The table lists outward shift of the neighbours and maximum shift of a host atom for 10 point defects in crystals that contain sulfur. All values were calculated with PET-OMat-S in UPET.

```
crystal,crystal structure,defect,mean outward shift of neighbours (Å),max. shift of a host atom (Å)
Mg3Zn5S8,Pm,"S vacancy (site 6 of 8), cell of 31 atoms",-0.160,0.540
Zn5Be2Se3S4,R3m,"Zn vacancy (site 4 of 5), cell of 55 atoms",-0.152,0.175
Zn4Te3S,P-43m,"Zn vacancy, cell of 31 atoms",-0.123,0.222
TaNbWSe4S2,–,"S vacancy (next to 2 Ta and 1 W), sheet, cell of 26 atoms",-0.042,0.121
ZnS,P6_3mc,"Zn vacancy (site 3 of 3), cell of 35 atoms",-0.024,0.083
ScTlS2,P6_3/mmc,"Tl vacancy, +1% biaxial strain in the (0001) plane, cell of 31 atoms",0.021,0.024
PbS,rock salt,"S-on-Pb antisite, cell of 32 atoms",0.041,0.322
Zr2HfGeS8,P-42m,"Zr vacancy, cell of 23 atoms",0.087,0.182
TaS2,–,"S-on-Ta antisite, sheet, cell of 36 atoms",0.126,0.215
Cu2SeS,P3m1,"S vacancy (site 2 of 3), cell of 35 atoms",0.284,0.569
```

Of all crystals listed, the S vacancy in Cu2SeS has the largest maximum shift of a host atom (0.569 Å) and the Tl vacancy in ScTlS2 the smallest (0.024 Å). The outward shift of the neighbours does not follow the maximum shift of a host atom in any clear way in these data.